# Crystals that contain phosphorus: minimum optical phonon frequency, elastic constant C33 and maximum zone-centre phonon frequency without LO shift

This table holds 9 crystals that contain phosphorus. Each row gives the minimum optical phonon frequency, elastic constant C33 and maximum zone-centre phonon frequency without LO shift, calculated with PBE+D3(BJ) in SIESTA.

```
crystal    structure  min. optical phonon at Γ (cm⁻¹)  C33 (GPa)  max. phonon at Γ, no LO shift (cm⁻¹)
Mg2PCl           R3m                            70.58      32.89                                 400.2
LuTlPI           R3m                            48.49      35.45                                 264.3
KPb2PCl2       P-6m2                            42.17      68.14                                 238.6
BaLiP          P-62m                            77.06      83.27                                 304.9
Ba3ZnP2S      P4/mmm                            24.14      95.77                                 406.4
Ga4SbAsP2      P-42m                            63.99     106.18                                 338.5
Al2AsP           R3m                            86.11     153.77                                 429.3
InBSbP           R3m                            66.13     183.51                                 689.8
InBAsP           R3m                            70.20     213.88                                 720.2
```

The elastic constant C33 ranges from 32.89 GPa for Mg2PCl to 213.88 GPa for InBAsP. The elastic constant C33 and the maximum zone-centre phonon frequency without LO shift tend to rise together. A higher elastic constant C33 usually goes with a higher maximum zone-centre phonon frequency without LO shift. An exception is KPb2PCl2 against Mg2PCl. Its elastic constant C33 is higher (68.14 GPa against 32.89 GPa), yet its maximum zone-centre phonon frequency without LO shift is lower (238.6 cm⁻¹ against 400.2 cm⁻¹). We cannot tell from these calculations whether all the crystals can be made. Some of them are so far only on paper.